Overview of elastic constant C44 and minimum optical phonon frequency for crystals of three elements

For 11 crystals of three elements we calculated the elastic constant C44 and minimum optical phonon frequency with EAM in LAMMPS, and the results are in the table below.

| crystal | structure | C44 (GPa) | min. optical phonon at Γ (cm⁻¹) |
|---|---|---|---|
| Co4PdPt5 | P4/m | 75.01 | 23.2 |
| Fe3Co10Pt | P3m1 | 56.13 | 26.0 |
| Fe8Co7Pt | P4/mmm | 128.25 | 50.5 |
| CoPdPt | P3m1 | 61.69 | 75.4 |
| Co3Pd3Pt2 | P4mm | 92.78 | 90.1 |
| Fe6CoPt | P4/mmm | 129.68 | 102.0 |
| FeCo2Ni3 | P4mm | 112.35 | 106.9 |
| TaCo6Mo | P4/mmm | 111.87 | 121.1 |
| AlFe2Co3 | P4/mmm | 103.11 | 126.0 |
| FeCoPd2 | P4/mmm | 91.19 | 135.9 |
| AlCoPt | half-Heusler | 13.93 | 195.5 |

Sorting by minimum optical phonon frequency does not bring the elastic constant C44 into any recognisable order. Looking at the 6 crystals that contain iron, their elastic constant C44 averages 103.45 GPa. The other crystals average 71.06 GPa.